# Calculated minimum optical phonon frequency and Debye temperature for crystals of space group R-3m

For 9 crystals of space group R-3m, the table reports the minimum optical phonon frequency and Debye temperature, computed at the SevenNet-l3i5 level in SevenNet.

| crystal | min. optical phonon at Γ (cm⁻¹) | elastic Debye temperature (K) |
|---|---|---|
| Sn2SeO3 | 43.3 | 311.1 |
| LiScO2 | −138.4 | 627.6 |
| Cs3K2AgSb2 | 15.7 | 110.2 |
| TlCu3O2 | 48.2 | 138.9 |
| NaTaAs2 | 89.8 | 185.0 |
| Cu3Ag2 | 44.7 | 250.0 |
| Zr4HfO10 | 68.5 | 555.4 |
| NbCrN2 | −33.1 | 400.6 |
| Y2ScInN4 | 93.3 | 552.5 |

The minimum optical phonon frequency ranges from −138.4 cm⁻¹ for LiScO2 to 93.3 cm⁻¹ for Y2ScInN4. The Debye temperature does not follow the minimum optical phonon frequency in any evident way within this set. Where a phonon frequency in the table is negative, it should be read as an imaginary frequency. This indicates that the structure is unstable in the form considered.